For 10 crystals of space group P3m1, the table gives the density and formation energy that PBE calculations in VASP yield.

| crystal | density (g/cm³) | formation energy (eV/atom) |
|---|---|---|
| ReWMoS9 | 3.9 | 0.0623 |
| Mg5HgTe6 | 4.3 | -0.7526 |
| Hf5Ti3C4 | 10.0 | -0.6345 |
| Al3CoNiRu | 6.7 | -0.6464 |
| TiMo3CN3 | 8.0 | -0.5088 |
| Ge2SnTe2Se | 5.8 | -0.1989 |
| Cu7Ag2Sn2Sb | 8.9 | 0.0931 |
| Zr2CN | 6.9 | -1.3793 |
| Zr3Ge4Sn | 5.2 | 0.0605 |
| TaSi4C5 | 5.2 | -0.0948 |

The formation energy does not follow the density in any clear way here.